Calculated band gaps of crystals of space group C2/c

The table lists the band gaps of 8 crystals of space group C2/c, calculated with PBE in Quantum ESPRESSO 7.5. All crystal structures were relaxed beforehand with PBEsol. The mean atomic mass is not a calculated result but follows directly from the chemical formula.

```
crystal  mean atomic mass (u)  band gap (eV)
Cs3Bi2                    163           0.00
Sb2Te3                    125           0.00
Hg2P3Cl                    88           1.07
NaNiSe2                    60           0.00
PbSeO4                     58           3.42
TiSiGe                     50           0.00
LaNbO4                     49           3.67
MgTiO3                     24           3.56
```

Averaged over the 3 crystals that contain oxygen, the band gap is 3.55 eV, while the other crystals give a mean of 0.21 eV. In general, the mean atomic mass is lower where the band gap is larger. Compared with TiSiGe, Hg2P3Cl has a larger band gap (1.07 eV against 0.00 eV) and nevertheless a higher mean atomic mass (88 u against 50 u). Band gaps calculated with PBE are usually smaller than measured values.